Results for crystals that contain nitrogen: calculated mean nearest-neighbour distance and formation energy

Calculations with PET-MAD-S 1.6 in UPET 0.3.1 provided the mean nearest-neighbour distance and formation energy of 10 crystals that contain nitrogen, which are presented in the following table.

| crystal | mean nearest-neighbour distance (Å) | formation energy (eV/atom) |
|---|---|---|
| AlIn2BN4 (Pm) | 1.80 | -0.458 |
| Ga2B2PN3 (Cm) | 1.71 | -0.468 |
| Al2In2BN5 (R3m) | 1.83 | -0.574 |
| GaAlN2 (C2/m) | 2.05 | -0.831 |
| Hf2Nb2C3N (R3m) | 2.24 | -1.106 |
| ZrNb5CN5 (P3m1) | 2.21 | -1.302 |
| YScGaN3 (C2/c) | 2.17 | -1.360 |
| YAl4N5 (Immm) | 2.02 | -1.362 |
| Hf3C2N (C2/m) | 2.29 | -1.462 |
| Y4GaN5 (R-3m) | 2.37 | -1.591 |

In the majority of cases, the crystals of higher formation energy are those of smaller mean nearest-neighbour distance. One departure from the trend concerns Hf2Nb2C3N and YAl4N5. With -1.106 eV/atom against -1.362 eV/atom, Hf2Nb2C3N has the higher formation energy, but its mean nearest-neighbour distance (2.24 Å) is larger than that of YAl4N5 (2.02 Å).

Of the crystals in the table, 3 contain boron. Their formation energy averages -0.500 eV/atom, against -1.288 eV/atom for the others. With a formation energy of -0.458 eV/atom, AlIn2BN4 stands at the top of the set. Y4GaN5 stands at the bottom, with -1.591 eV/atom.